Table of crystals of three elements with mean nearest-neighbour distance and minimum direct gap

This table covers 10 crystals of three elements. For each crystal it gives the mean nearest-neighbour distance and minimum direct gap. The values come from calculations with PBE in VASP.

| crystal | mean nearest-neighbour distance (Å) | minimum direct gap (eV) |
|---|---|---|
| Ca2PbP2 (P-4m2) | 2.9581 | 0.615 |
| Zn5SnS6 (P3m1) | 2.3862 | 0.957 |
| KTlO2 (R-3m) | 2.4604 | 0.967 |
| NaAg4I5 (C2/m) | 3.0654 | 1.336 |
| AlGa2P3 (P6_3mc) | 2.3816 | 1.539 |
| Cd4CF4 (I4/mmm) | 2.3065 | 1.611 |
| Al4As3P (P3m1) | 2.4424 | 1.701 |
| ZrSnO4 (Pmn2_1) | 2.0964 | 2.032 |
| TiWO5 (Pmc2_1) | 1.8183 | 2.304 |
| AsH4F (P6_3mc) | 1.3409 | 4.909 |

The minimum direct gap and the mean nearest-neighbour distance tend to move in opposite directions. There may be exceptions. Not every pair follows the trend. For NaAg4I5, the minimum direct gap is 1.336 eV and the mean nearest-neighbour distance is 3.0654 Å. For Zn5SnS6, they are 0.957 eV and 2.3862 Å. So NaAg4I5 has the larger minimum direct gap but the larger mean nearest-neighbour distance.

Compare Al4As3P with AlGa2P3. The minimum direct gap is 1.701 eV for Al4As3P and 1.539 eV for AlGa2P3. Al4As3P thus has the larger minimum direct gap. Its mean nearest-neighbour distance is nevertheless larger, with 2.4424 Å versus 2.3816 Å. This is another exception. The minimum direct gap ranges from 0.615 eV for Ca2PbP2 to 4.909 eV for AsH4F.